**Effective hole mass, volume per atom and band gap computed for crystals of space group P3m1**

We calculate the effective hole mass, volume per atom and band gap of 14 crystals of space group P3m1 with LDA in GPAW 26.7.0, and the following table reports the results.

```json
[
  {"crystal": "Zn8Te2Se3S3", "hole mass (mₑ)": 0.29, "volume per atom (Å³)": 21.567, "band gap (eV)": 0.31},
  {"crystal": "AlGaBAs3", "hole mass (mₑ)": 0.15, "volume per atom (Å³)": 19.299, "band gap (eV)": 0.32},
  {"crystal": "Ga4TeSeS2", "hole mass (mₑ)": 0.25, "volume per atom (Å³)": 23.453, "band gap (eV)": 0.33},
  {"crystal": "Zn3Te2Se", "hole mass (mₑ)": 0.18, "volume per atom (Å³)": 24.941, "band gap (eV)": 0.59},
  {"crystal": "AlGaTeSe", "hole mass (mₑ)": 0.20, "volume per atom (Å³)": 26.385, "band gap (eV)": 0.61},
  {"crystal": "ScCuS2", "hole mass (mₑ)": 0.36, "volume per atom (Å³)": 16.992, "band gap (eV)": 0.69},
  {"crystal": "ZnCdTe2", "hole mass (mₑ)": 0.18, "volume per atom (Å³)": 29.547, "band gap (eV)": 0.75},
  {"crystal": "InBN2", "hole mass (mₑ)": 0.45, "volume per atom (Å³)": 10.044, "band gap (eV)": 0.93},
  {"crystal": "Ga3InSeS3", "hole mass (mₑ)": 0.30, "volume per atom (Å³)": 22.525, "band gap (eV)": 1.07},
  {"crystal": "ScAlSe3", "hole mass (mₑ)": 0.41, "volume per atom (Å³)": 23.224, "band gap (eV)": 1.13},
  {"crystal": "MgZnSe2", "hole mass (mₑ)": 0.33, "volume per atom (Å³)": 23.336, "band gap (eV)": 1.59},
  {"crystal": "GaBN2", "hole mass (mₑ)": 0.72, "volume per atom (Å³)": 8.601, "band gap (eV)": 3.25},
  {"crystal": "Al3GaB2N6", "hole mass (mₑ)": 0.71, "volume per atom (Å³)": 9.054, "band gap (eV)": 3.64},
  {"crystal": "AlBN2", "hole mass (mₑ)": 0.88, "volume per atom (Å³)": 8.046, "band gap (eV)": 4.01}
]
```

As a rule, though not without exception, the crystals with the larger effective hole mass also show the larger band gap. One exception concerns Zn8Te2Se3S3 and ZnCdTe2: Zn8Te2Se3S3 has the larger effective hole mass, 0.29 mₑ compared with 0.18 mₑ, but its band gap, 0.31 eV, is smaller than the 0.75 eV of ZnCdTe2. For the effective hole mass, AlBN2 marks the upper end of the table at 0.88 mₑ, and AlGaBAs3 marks the lower end at 0.15 mₑ. For the 4 crystals that contain nitrogen, the effective hole mass averages 0.69 mₑ. The remaining crystals average 0.27 mₑ. We see a steady fall in the effective hole mass when a single element moves down its group: AlBN2 0.88 mₑ, GaBN2 0.72 mₑ, InBN2 0.45 mₑ.